Summary of formation energy and volume per atom for crystals of space group I-4m2

The following table summarises formation energy and volume per atom for 15 crystals of space group I-4m2. The values were computed in VASP at the rev-vdW-DF2 level. Whether each of these crystals can actually be made is not established by such calculations, and some exist only on paper.

```
crystal	formation energy (eV/atom)	volume per atom (Å³)
GeBi2Te4	-0.065	33.504
Al2In3Sb5	-0.089	33.251
GeSb2Te4	-0.004	31.817
Sc2SnTe4	-0.856	30.805
Sc2GeTe4	-0.826	28.779
GeSb2Se4	-0.172	26.238
Al2In3P5	-0.364	23.726
GeSb2S4	-0.281	23.121
BaGaCuP2	-0.611	20.467
SrGaCuP2	-0.575	19.156
CaGaCuP2	-0.513	18.015
TaWO4	-2.371	11.353
NbWO4	-2.358	11.299
TiWO4	-2.579	10.998
VWO4	-2.278	10.399
```

Of the crystals listed, GeSb2Te4 has the highest formation energy, at -0.004 eV/atom, and TiWO4 the lowest, at -2.579 eV/atom. On the whole, the volume per atom is larger where the formation energy is higher, although the tendency is not strict. An exception is seen for GeSb2S4 and Sc2SnTe4: GeSb2S4 has the higher formation energy of the two (-0.281 eV/atom against -0.856 eV/atom), yet its volume per atom is smaller (23.121 Å³ against 30.805 Å³). With one element moved down its group and the rest kept, the formation energy grows step by step (GeSb2S4 -0.281 eV/atom, GeSb2Se4 -0.172 eV/atom, GeSb2Te4 -0.004 eV/atom).